### Values of electron affinity and ionisation energy for films that contain selenium

Each row of the table is one of 12 films that contain selenium. The columns hold electron affinity and ionisation energy, and these were computed in VASP 6.6.1 with revTPSS. A different method, PBE, was used to relax the structures first.

| crystal | crystal structure | film | electron affinity (eV) | ionisation energy (eV) |
|---|---|---|---|---|
| Li4SeS(11-20) | R-3m | 4.2 Å | 1.67 | 5.2 |
| Mg2SeS(11-20) | P3m1 | 10.4 Å | 3.08 | 6.4 |
| PbSe(110) | rock salt | 4.4 Å | 3.13 | 4.8 |
| CdPbTeSe(11-20) | R3m | 8.7 Å | 3.38 | 5.2 |
| Si5Se2O8(0001) | – | 9 Å, Se at the surface | 3.93 | 6.6 |
| Cd3TeSeS(100) | Imm2 | 8.9 Å | 4.16 | 5.5 |
| Cd2SeS(11-20) | P3m1 | 8.6 Å | 4.19 | 6.0 |
| GeSe2(100) | Fdd2 | 9.8 Å | 4.24 | 5.5 |
| Y2Al2SeO5(11-20) | – | 11 Å, Se at the surface | 4.31 | 7.1 |
| Lu2Sc2SeO5(001) | – | 12 Å, Se at the surface | 4.42 | 4.9 |
| In2CdSe4(101) | I-42m | 5.3 Å | 4.42 | 5.9 |
| ZnHg4Se5(11-20) | R3m | 6.5 Å | 4.52 | 5.5 |

We find no clear trend connecting electron affinity and ionisation energy for these crystals. For the electron affinity, a mean of 3.28 eV holds for the 4 crystals that contain sulfur, and a mean of 4.04 eV for the others. The electron affinity is largest for ZnHg4Se5(11-20) (4.52 eV) and smallest for Li4SeS(11-20) (1.67 eV).